The table lists the defect formation energy, maximum shift of a host atom and outward shift of the neighbours of 13 titanium vacancies. All values were calculated with PET-MAD-S 1.6 in UPET 0.3.1.

| crystal | crystal structure | defect | defect formation energy (eV) | max. shift of a host atom (Å) | mean outward shift of neighbours (Å) |
|---|---|---|---|---|---|
| Ti5Ga4 | P6_3/mcm | Ti vacancy (11-fold site), cell of 35 atoms | 0.8 | 0.45 | -0.10 |
| HfTi | Cm | Ti vacancy (site 3 of 3), cell of 35 atoms | 2.0 | 0.09 | 0.00 |
| ZrHfTi2N4 | I-4m2 | Ti vacancy (site 1 of 2), cell of 31 atoms | 2.4 | 0.10 | 0.09 |
| TiOs | CsCl type | Ti vacancy, cell of 31 atoms | 3.1 | 0.08 | 0.02 |
| ZrTi7N4 | Amm2 | Ti vacancy (site 3 of 4), cell of 23 atoms | 3.5 | 0.11 | 0.11 |
| ZrTi2N3 | P-3m1 | Ti vacancy, cell of 23 atoms | 3.5 | 0.11 | 0.09 |
| Zr2Ti3N5 | R-3m | Ti vacancy (site 1 of 2), cell of 39 atoms | 3.5 | 0.11 | 0.09 |
| TiSiGe | F222 | Ti vacancy (next to 6 Ge and 4 Si), cell of 35 atoms | 3.5 | 0.15 | -0.06 |
| Ti2N | I4_1/amd | Ti vacancy, cell of 29 atoms | 3.7 | 0.10 | 0.03 |
| Ti8CN3 | P-4m2 | Ti vacancy (site 3 of 4), cell of 23 atoms | 4.4 | 0.17 | 0.03 |
| HfTiSi4 | F222 | Ti vacancy, cell of 35 atoms | 4.4 | 0.14 | -0.03 |
| ZrTiCN | P4/mmm | Ti vacancy, cell of 31 atoms | 4.5 | 0.19 | 0.18 |
| TiTa2NbC4 | R3m | Ti vacancy, cell of 31 atoms | 6.4 | 0.09 | 0.04 |

Knowing the maximum shift of a host atom of a crystal here gave no clear indication of its defect formation energy. The maximum shift of a host atom ranged from 0.08 Å for the Ti vacancy in TiOs to 0.45 Å for the Ti vacancy in Ti5Ga4. Defect energies were computed for neutral defects, with atoms exchanged with the pure elements.